Here are 6 crystals of space group C2/m that contain sulfur, each with its static permittivity and shear modulus. The numbers come from calculations with PBEsol, run in the unnamed code.

```
crystal,static relative permittivity,shear modulus (GPa)
Ca2Mg4TeS5,16.82,41.7
Mg5SeS4,15.64,52.2
Ba5SeS4,14.65,25.2
Ca5SeS4,11.81,40.4
Al2GaCu3S6,11.22,23.4
CsNa3S2,9.51,7.9
```

Look down the table, and a pattern appears. A higher static permittivity generally goes with a higher shear modulus. Ca2Mg4TeS5 and Mg5SeS4 go against this tendency. Ca2Mg4TeS5 has the higher static permittivity, 16.82 against 15.64. Yet its shear modulus is lower, 41.7 GPa against 52.2 GPa. Ca2Mg4TeS5 has the highest static permittivity in the table. The lowest belongs to CsNa3S2.